Density and mean nearest-neighbour distance for a set of crystals that contain tungsten

Listed are 12 crystals that contain tungsten together with their density and mean nearest-neighbour distance. The numbers come from calculations with PBEsol, run in VASP.

\begin{tabular}{lrrr}
\hline
crystal & structure & density (g/cm³) & mean nearest-neighbour distance (Å) \\
\hline
W2TeO9 & P4/mmm & 6.453 & 1.899 \\
Ti2NbWO8 & C222 & 6.198 & 1.960 \\
W3Mo & P2\_1/m & 17.196 & 2.725 \\
Hf2NbWO8 & Pm & 8.830 & 2.018 \\
TiAg2WO6 & R3 & 7.897 & 1.963 \\
HfVW2O8 & C222 & 9.012 & 1.951 \\
HfTaW2O8 & P-1 & 10.226 & 1.996 \\
WSi2C3 & I-4m2 & 6.798 & 1.919 \\
Cr7W & P2/m & 9.630 & 2.425 \\
WSb2 & C2/m & 11.238 & 2.777 \\
Zr3NbWMoN6 & Cm & 9.040 & 2.189 \\
W2MoO9 & P-3m1 & 6.118 & 1.899 \\
\hline
\end{tabular}

The mean nearest-neighbour distance mostly follows the density. Crystals whose density is higher generally show a larger mean nearest-neighbour distance. HfVW2O8 runs against this trend. Its density is higher than that of TiAg2WO6 (9.012 g/cm³ against 7.897 g/cm³), yet its mean nearest-neighbour distance is smaller (1.951 Å against 1.963 Å). A mean density of 7.819 g/cm³ is found for the 7 crystals that contain oxygen, against 10.780 g/cm³ for the remaining ones.